**Density and volume per atom results for crystals of two elements**

This record gives calculated density and volume per atom for 16 crystals of two elements. The calculations were run in VASP with rev-vdW-DF2.

| crystal | structure | density (g/cm³) | volume per atom (Å³) |
|---|---|---|---|
| HgTe | zinc blende | 7.6 | 35.858 |
| GeSe2 | Pa-3 | 5.1 | 25.204 |
| HfSe2 | P6_3/mmc | 7.5 | 24.831 |
| PdPb2 | I4/mmm | 11.8 | 24.453 |
| GaP | P-6m2 | 3.6 | 23.298 |
| FeTe2 | CdI2 type | 7.5 | 22.820 |
| SiSe2 | rutile | 4.8 | 21.566 |
| TiSe2 | CdI2 type | 5.3 | 21.405 |
| CoCl3 | P6_3/mcm | 3.2 | 21.154 |
| TiS2 | R-3m | 3.0 | 20.531 |
| TiS2 | R3m | 3.3 | 18.826 |
| AlAs | rock salt | 4.6 | 18.576 |
| Mo3Sn | Pm-3n | 10.2 | 16.522 |
| Pd3Pt | Cu3Au type | 14.2 | 14.998 |
| ZrC | rock salt | 6.6 | 12.943 |
| BeCo | CsCl type | 6.6 | 8.584 |

The volume per atom and the density appeared unrelated for this set. Density is the mean atomic mass divided by the volume per atom. When the mass was expressed in u and the volume in Å³, multiplying by 1.6605 gave g/cm³.